I calculated maximum zone-centre phonon frequency without LO shift, elastic constant C12 and density for 9 crystals of 5 elements with SevenNet-0, using SevenNet 0.13.0. The results are collected in the table below. Whether every crystal listed here can actually be made is not settled by calculations of this kind. Some are known only on paper.

```
crystal       structure  max. phonon at Γ, no LO shift (cm⁻¹)  C12 (GPa)  density (g/cm³)
BaSrTiNbO6        F-43m                                 643.9        101              5.7
SrLi2MgP2O8         P-3                                1051.6         63              3.4
Sr2Ti2P2OF2      I4/mmm                                 438.2         63              4.3
Li2Pt4BiAsO8       P4mm                                 577.3         84              9.5
KSrTiBiO6         F-43m                                 710.4         68              5.8
GaInCuAgO4         P3m1                                 697.5         89              6.5
LuTaSiGeO8        I-4m2                                 884.8         66              7.0
CsKBrNO8          I-4m2                                 904.8         14              3.0
CsKNClO8          I-4m2                                 988.0         17              2.8
```

Of all the crystals, BaSrTiNbO6 has the highest elastic constant C12, at 101 GPa, and CsKBrNO8 has the lowest, at 14 GPa. Crystals with a higher density mostly have a higher elastic constant C12 as well. An exception is LuTaSiGeO8: its density (7.0 g/cm³) is higher than that of BaSrTiNbO6 (5.7 g/cm³), yet its elastic constant C12 (66 GPa) is lower than that of BaSrTiNbO6 (101 GPa). The mean elastic constant C12 is 33 GPa for the 3 crystals that contain potassium and 78 GPa for those that do not.